Below are the volume per atom and maximum atomic spin moment of 12 crystals of space group I4mm that contain platinum. None of these values is measured: each was calculated with PBEsol, using VASP.

\begin{tabular}{lrr}
\hline
crystal & volume per atom (Å³) & max. spin moment of an atom (μB) \\
\hline
EuPtGe3 & 19.603 & 6.5 \\
SmNiPtSi2 & 16.375 & 5.3 \\
MnCoPt & 12.593 & 2.9 \\
Fe2NiPt2 & 12.740 & 2.8 \\
FeCoPt & 12.419 & 2.7 \\
Fe2Co2NiPt3 & 12.550 & 2.7 \\
Fe2Ni2Pt & 11.815 & 2.7 \\
Fe2Co2Ni3Pt & 11.262 & 2.6 \\
CoNiPt & 12.117 & 1.8 \\
Al4CoNiPt2 & 13.055 & 0.5 \\
Al8CoPtRh4Ru2 & 13.060 & 0.5 \\
Al6Co2Pt2RhRu & 12.903 & 0.4 \\
\hline
\end{tabular}

Knowing the maximum atomic spin moment of a crystal in this table tells us little about its volume per atom.